We calculate volume per atom and density for 9 crystals that contain cadmium with PBE, using VASP 6.6.1, and list them below. The calculations do not produce the mean atomic mass. The formula determines it.

\begin{tabular}{lrrrr}
\hline
crystal & structure & mean atomic mass (u) & volume per atom (Å³) & density (g/cm³) \\
\hline
CdTe & P4/nmm & 120 & 38.88 & 5.1 \\
CdCu & zinc blende & 88 & 26.91 & 5.4 \\
Cd2SO & R-3m & 68 & 17.06 & 6.6 \\
CdBr & Fd-3m & 96 & 27.34 & 5.8 \\
Cd4S3 & P3m1 & 78 & 26.63 & 4.9 \\
Cd2Te & I4/mmm & 117 & 31.26 & 6.2 \\
Be3CdS4 & P-43m & 33 & 17.13 & 3.2 \\
MgCd3Se4 & P-4m2 & 85 & 29.09 & 4.8 \\
Mg3Cd2Se5 & R-3m & 69 & 22.02 & 5.2 \\
\hline
\end{tabular}

At the top in volume per atom stands CdTe with 38.88 Å³, at the bottom Cd2SO with 17.06 Å³. Crystals with a higher mean atomic mass tend to have a larger volume per atom as well. Not every pair follows the rule. The mean atomic mass of CdCu is higher than that of MgCd3Se4, 88 u against 85 u, yet its volume per atom, 26.91 Å³, is smaller than that of MgCd3Se4, 29.09 Å³. Averaged over the 3 crystals that contain sulfur, the volume per atom is 20.27 Å³. The others average 29.25 Å³.